Computed values for nitrogen-doped crystals: distance to the site's neighbours, maximum atomic spin moment, maximum gap near the Fermi level and change in volume per atom

Below, the distance to the site's neighbours, maximum atomic spin moment, maximum gap near the Fermi level and change in volume per atom of 14 nitrogen-doped crystals are shown. These values were obtained from r2SCAN+D3(BJ) calculations in the unnamed code.

```json
[
  {"crystal": "TiS3", "crystal structure": "P2_1/m", "defect": "N-doped, cell of 32 atoms", "mean distance to neighbours (Å)": 2.332, "max. spin moment of an atom (μB)": 0.072, "max. gap near the Fermi level (eV)": 0.42, "change in volume (%)": -0.354},
  {"crystal": "CdSn2O3", "crystal structure": "C2/m", "defect": "N-doped, cell of 36 atoms", "mean distance to neighbours (Å)": 2.155, "max. spin moment of an atom (μB)": 0.119, "max. gap near the Fermi level (eV)": 0.61, "change in volume (%)": 1.227},
  {"crystal": "MgSnO2", "crystal structure": "Cm", "defect": "N-doped, cell of 32 atoms", "mean distance to neighbours (Å)": 2.155, "max. spin moment of an atom (μB)": 0.194, "max. gap near the Fermi level (eV)": 1.20, "change in volume (%)": -0.872},
  {"crystal": "InGaZnO4", "crystal structure": "R3m", "defect": "N-doped, cell of 28 atoms", "mean distance to neighbours (Å)": 2.136, "max. spin moment of an atom (μB)": 0.483, "max. gap near the Fermi level (eV)": 1.44, "change in volume (%)": 0.558},
  {"crystal": "Ba2ScTaO6", "crystal structure": "P4/mmm", "defect": "N-doped, cell of 40 atoms", "mean distance to neighbours (Å)": 1.984, "max. spin moment of an atom (μB)": 0.518, "max. gap near the Fermi level (eV)": 1.37, "change in volume (%)": 0.447},
  {"crystal": "MgZnCdO3", "crystal structure": "P3m1", "defect": "N-doped, cell of 36 atoms", "mean distance to neighbours (Å)": 2.110, "max. spin moment of an atom (μB)": 0.563, "max. gap near the Fermi level (eV)": 0.58, "change in volume (%)": 0.211},
  {"crystal": "Ba2ZrTiO6", "crystal structure": "Fm-3m", "defect": "N-doped, cell of 40 atoms", "mean distance to neighbours (Å)": 2.073, "max. spin moment of an atom (μB)": 0.580, "max. gap near the Fermi level (eV)": 1.81, "change in volume (%)": 0.555},
  {"crystal": "K2TaSbO6", "crystal structure": "Fm-3m", "defect": "N-doped, cell of 40 atoms", "mean distance to neighbours (Å)": 2.002, "max. spin moment of an atom (μB)": 0.592, "max. gap near the Fermi level (eV)": 2.42, "change in volume (%)": 0.652},
  {"crystal": "NaLiNb2O6", "crystal structure": "R3", "defect": "N-doped, cell of 40 atoms", "mean distance to neighbours (Å)": 2.193, "max. spin moment of an atom (μB)": 0.615, "max. gap near the Fermi level (eV)": 1.47, "change in volume (%)": 0.498},
  {"crystal": "MgTa2O6", "crystal structure": "Pmn2_1", "defect": "N-doped, cell of 36 atoms", "mean distance to neighbours (Å)": 2.011, "max. spin moment of an atom (μB)": 0.615, "max. gap near the Fermi level (eV)": 1.48, "change in volume (%)": 0.638},
  {"crystal": "Sr2ZrHfO6", "crystal structure": "I4/m", "defect": "N-doped, cell of 30 atoms", "mean distance to neighbours (Å)": 2.139, "max. spin moment of an atom (μB)": 0.634, "max. gap near the Fermi level (eV)": 3.21, "change in volume (%)": 0.643},
  {"crystal": "Ga2O3", "crystal structure": "C2/m", "defect": "N-doped, cell of 30 atoms", "mean distance to neighbours (Å)": 1.933, "max. spin moment of an atom (μB)": 0.638, "max. gap near the Fermi level (eV)": 2.12, "change in volume (%)": 0.816},
  {"crystal": "ScAlIn2O6", "crystal structure": "P-6m2", "defect": "N-doped, cell of 30 atoms", "mean distance to neighbours (Å)": 1.971, "max. spin moment of an atom (μB)": 0.646, "max. gap near the Fermi level (eV)": 2.29, "change in volume (%)": 0.563},
  {"crystal": "HgO", "crystal structure": "Pnma", "defect": "N-doped, cell of 32 atoms", "mean distance to neighbours (Å)": 2.042, "max. spin moment of an atom (μB)": 0.656, "max. gap near the Fermi level (eV)": 1.27, "change in volume (%)": 0.397}
]
```

In most cases, a larger maximum gap near the Fermi level goes with a larger maximum atomic spin moment. Exceptions may occur. Against this tendency, the maximum atomic spin moment of N-doped K2TaSbO6 (0.592 μB) is smaller than that of N-doped HgO (0.656 μB), although N-doped K2TaSbO6 has a larger maximum gap near the Fermi level (2.42 eV against 1.27 eV).